**Computed minimum direct gap and effective hole mass of crystals that contain silicon**

The table lists the minimum direct gap and effective hole mass of 6 crystals that contain silicon, calculated at the TPSS level with Quantum ESPRESSO. All calculations were performed on structures previously relaxed at the PBEsol level. Values of the mean atomic mass follow from the formula of each crystal and are not calculation results.

| crystal | structure | minimum direct gap (eV) | mean atomic mass (u) | hole mass (mₑ) |
|---|---|---|---|---|
| ZrSiC2 | P6_3mc | 0.884 | 35.83 | 0.7 |
| Zr3Si3N8 | R3 | 2.591 | 33.57 | 1.5 |
| SiC | zinc blende | 4.618 | 20.05 | 0.5 |
| ZrSiC2 | Cm | 0.439 | 35.83 | 0.5 |
| Y3Si6N11 | P4bm | 3.214 | 29.47 | 1.5 |
| HfSiC2 | Cm | 0.885 | 57.65 | 1.1 |

In general, the minimum direct gap is smaller where the mean atomic mass is higher, although the relation is not strict. A counterexample is given by HfSiC2 and ZrSiC2 (Cm). With a mean atomic mass of 57.65 u, HfSiC2 exceeds ZrSiC2 (Cm) (35.83 u) in this respect, but its minimum direct gap, 0.885 eV, is larger than the 0.439 eV found for ZrSiC2 (Cm). Of all entries, SiC shows the largest minimum direct gap, 4.618 eV, whereas the minimum direct gap of ZrSiC2 (Cm), 0.439 eV, is the smallest. Separating the 3 crystals that contain zirconium from the rest gives mean minimum direct gap values of 1.305 eV and 2.906 eV, respectively.